A table of product of resistivity and mean free path, lattice parameter c and formation energy for crystals of space group P6_3/mmc that contain indium

Here we look at 7 crystals of space group P6_3/mmc that contain indium. For each one, the table gives the product of resistivity and mean free path, lattice parameter c and formation energy as calculated with PBEsol using the unnamed plane-wave code.

```
crystal	resistivity × mean free path (×10⁻¹⁶ Ω m²)	c (Å)	formation energy (eV/atom)
Ti2In	10.428	5.61	-0.16
Sc2In	13.973	6.20	-0.43
NaIn2	14.748	7.12	-0.13
LaIn2	17.590	7.52	-0.55
CaIn2	51.961	7.63	-0.50
SrIn2	69.360	7.94	-0.51
LaInGe	36.400	8.48	-0.59
```

- Among these crystals, SrIn2 has the largest product of resistivity and mean free path (69.360 ×10⁻¹⁶ Ω m²). The smallest value, 10.428 ×10⁻¹⁶ Ω m², is found for Ti2In.
- As a general pattern, the lattice parameter c tends to be larger where the product of resistivity and mean free path is larger. Some crystals may not follow it.
- Exceptions do occur, such as CaIn2 compared with LaInGe. With 51.961 ×10⁻¹⁶ Ω m² against 36.400 ×10⁻¹⁶ Ω m², CaIn2 has the larger product of resistivity and mean free path, but its lattice parameter c (7.63 Å) is smaller than that of LaInGe (8.48 Å).